Crystals that contain niobium, calculated density of states near the Fermi level, mean nearest-neighbour distance and density

Below are the density of states near the Fermi level, mean nearest-neighbour distance and density of 15 crystals that contain niobium. The values come from r2SCAN calculations done in VASP 6.6.1, not from measurement. Unlike the other columns, the mean atomic mass is simply worked out from the formula.

| crystal | structure | DOS within 0.2 eV of the Fermi level (states/eV per atom) | mean nearest-neighbour distance (Å) | density (g/cm³) | mean atomic mass (u) |
|---|---|---|---|---|---|
| ZrTi3NbN5 | I4mm | 0.37 | 2.120 | 6.361 | 39.8 |
| NbO2 | P4_2/mnm | 0.47 | 2.005 | 5.875 | 41.6 |
| Nb2V2CN3 | Imm2 | 0.50 | 2.117 | 7.161 | 42.7 |
| Zr2Ti2NbN5 | Immm | 0.40 | 2.186 | 6.751 | 44.1 |
| KLaNb2O6 | P4/mmm | 0.29 | 2.170 | 5.825 | 46.0 |
| Zr2Nb2CN3 | R-3m | 0.34 | 2.241 | 7.538 | 52.8 |
| Zr2NbN3 | P-6 | 0.60 | 2.189 | 7.020 | 52.9 |
| KNb2BiO6 | Fm-3m | 0.37 | 2.181 | 6.731 | 53.0 |
| NbOsO4 | Cmmm | 0.49 | 2.009 | 8.446 | 57.9 |
| Ti2TaNbSi4 | Pmm2 | 0.48 | 2.594 | 6.612 | 60.2 |
| Hf2NbNiSi4 | Pm | 0.44 | 2.448 | 8.199 | 77.6 |
| Nb2InC | P6_3/mmc | 0.43 | 2.401 | 8.201 | 78.2 |
| Nb3Ga | Cu3Au type | 1.12 | 2.894 | 8.440 | 87.1 |
| NbMo | P2/m | 0.61 | 2.714 | 9.383 | 94.4 |
| Nb5Te4 | I4/m | 0.58 | 2.812 | 8.109 | 108.3 |

NbMo has the highest density in the table, 9.383 g/cm³, and KLaNb2O6 the lowest, 5.825 g/cm³. In most cases, the crystal with the higher mean atomic mass also has the higher density. An example that does not fit is Ti2TaNbSi4, whose mean atomic mass (60.2 u) is higher than that of Nb2V2CN3 (42.7 u), although its density (6.612 g/cm³) is lower than that of Nb2V2CN3 (7.161 g/cm³). Density is the mean atomic mass divided by the volume per atom. The atoms of Ti2TaNbSi4 are heavier than those of Nb2V2CN3, yet Ti2TaNbSi4 is less dense, because its volume per atom of 15.13 Å³ is larger than the 9.90 Å³ of Nb2V2CN3. Averaged over the 3 crystals that contain titanium, the density is 6.575 g/cm³. For the rest it is 7.577 g/cm³.